## Computed Fermi velocity, density of states near the Fermi level and density across crystals of space group P-6m2

Here are 6 crystals of space group P-6m2, with their Fermi velocity, density of states near the Fermi level and density as calculated with rev-vdW-DF2 using CP2K.

| crystal | mean Fermi velocity (×10⁵ m/s) | DOS within 0.2 eV of the Fermi level (states/eV per atom) | density (g/cm³) |
|---|---|---|---|
| SrAlGe | 6.037 | 0.41 | 4.0 |
| ZrTaSe2 | 2.564 | 0.97 | 8.2 |
| TaCdSe2 | 4.143 | 0.60 | 7.9 |
| ZrWC2 | 3.075 | 0.65 | 10.6 |
| TaRuN2 | 2.621 | 0.90 | 12.2 |
| Cu2AgSn | 9.168 | 0.42 | 7.9 |

Looking at density alone, TaRuN2 leads with 12.2 g/cm³, and SrAlGe trails with 4.0 g/cm³. By and large, the higher the density of states near the Fermi level, the higher the density. Not every pair fits. With a density of states near the Fermi level of 0.97 states/eV per atom, ZrTaSe2 is ahead of ZrWC2 at 0.65 states/eV per atom, but its density of 8.2 g/cm³ is lower than the 10.6 g/cm³ of ZrWC2.